## Summary of outward shift of the neighbours and density of states near the Fermi level in point defects in crystals that contain selenium

Using VASP with r2SCAN, we computed outward shift of the neighbours and density of states near the Fermi level for 6 point defects in crystals that contain selenium. The values follow.

\begin{tabular}{lrrrr}
\hline
crystal & crystal structure & defect & mean outward shift of neighbours (Å) & DOS within 0.4 eV of the Fermi level (states/eV per atom) \\
\hline
CdSnTeSe & R3m & Te vacancy, cell of 27 atoms & -0.2 & 0.14 \\
Ta4GaSe8 & F-43m & Ga-on-Se antisite (3-fold site), cell of 26 atoms & -0.2 & 0.30 \\
ZrHfSe4 & R-3m & Se vacancy (next to 1 Hf, 3 Se and 3 Zr), cell of 23 atoms & -0.2 & 0.38 \\
Rh3Pb2Se2 & R-3m & Se vacancy, cell of 27 atoms & -0.1 & 0.51 \\
LaSe & rock salt & La vacancy, cell of 31 atoms & 0.0 & 0.53 \\
NiSe & NiAs type & Ni-on-Se antisite, cell of 32 atoms & 0.0 & 0.76 \\
\hline
\end{tabular}

The density of states near the Fermi level spans from 0.14 states/eV per atom for the Te vacancy in CdSnTeSe to 0.76 states/eV per atom for the Ni-on-Se antisite in NiSe. Broadly, a crystal with a higher density of states near the Fermi level also has a larger outward shift of the neighbours.